We consider 8 films that contain tungsten. Their mean nearest-neighbour distance and work function were calculated at the PBEsol level with GPAW 26.7.0 and are listed in the table.

```json
[
  {"crystal": "Re2W5(110)", "crystal structure": "C2/m", "film": "8.6 Å", "mean nearest-neighbour distance (Å)": 2.603, "work function (eV)": 4.76},
  {"crystal": "CuW(100)", "crystal structure": "P4/nmm", "film": "7.9 Å", "mean nearest-neighbour distance (Å)": 2.499, "work function (eV)": 4.12},
  {"crystal": "NbW(100)", "crystal structure": "Cmmm", "film": "6.4 Å", "mean nearest-neighbour distance (Å)": 2.642, "work function (eV)": 3.96},
  {"crystal": "TaWMo(110)", "crystal structure": "I4mm", "film": "6.7 Å", "mean nearest-neighbour distance (Å)": 2.680, "work function (eV)": 4.78},
  {"crystal": "Rh3W(0001)", "crystal structure": "P6_3/mmc", "film": "10.8 Å", "mean nearest-neighbour distance (Å)": 2.602, "work function (eV)": 5.32},
  {"crystal": "CoWSi(100)", "crystal structure": "Pnma", "film": "6.0 Å", "mean nearest-neighbour distance (Å)": 2.328, "work function (eV)": 4.62},
  {"crystal": "Ti2WSi6(001)", "crystal structure": "C222", "film": "12.9 Å", "mean nearest-neighbour distance (Å)": 2.545, "work function (eV)": 3.80},
  {"crystal": "W2Mo5(100)", "crystal structure": "C2/m", "film": "4.7 Å", "mean nearest-neighbour distance (Å)": 2.446, "work function (eV)": 4.13}
]
```

No systematic connection between the mean nearest-neighbour distance and the work function is apparent in these results. The values of the work function span a range between Ti2WSi6(001), at 3.80 eV, and Rh3W(0001), at 5.32 eV.